For each of the 8 sheets that contain selenium below, the ionisation energy, minimum direct gap and electron affinity were calculated with HSE06@PBE, using GPAW 26.7.0. These calculations start from structures that had already been relaxed with PBE+D3(BJ).

| crystal | form | ionisation energy (eV) | minimum direct gap (eV) | electron affinity (eV) |
|---|---|---|---|---|
| MoSe2 | 2 layers | 5.21 | 2.10 | 3.61 |
| GaSe | turned 180°, Se over a hollow | 5.83 | 2.23 | 3.65 |
| Sb2Se3 | 2 layers | 5.23 | 1.33 | 4.04 |
| InSe | turned 180°, Se over a hollow | 5.95 | 1.63 | 4.40 |
| ZnCd3Se4 | 5 layers | 6.26 | 1.66 | 4.60 |
| HfSnSe4 | single layer | 6.22 | 1.76 | 4.89 |
| SnSe2 | parallel, Se over Se | 6.37 | 1.65 | 5.10 |
| HfSn2Se6 | single layer | 6.30 | 1.55 | 5.30 |

There is a broad tendency for the ionisation energy and the electron affinity to rise together, with some exceptions. Compare GaSe and Sb2Se3: the ionisation energy is higher for GaSe (5.83 eV as opposed to 5.23 eV), yet the electron affinity of GaSe is smaller, at 3.65 eV against 4.04 eV.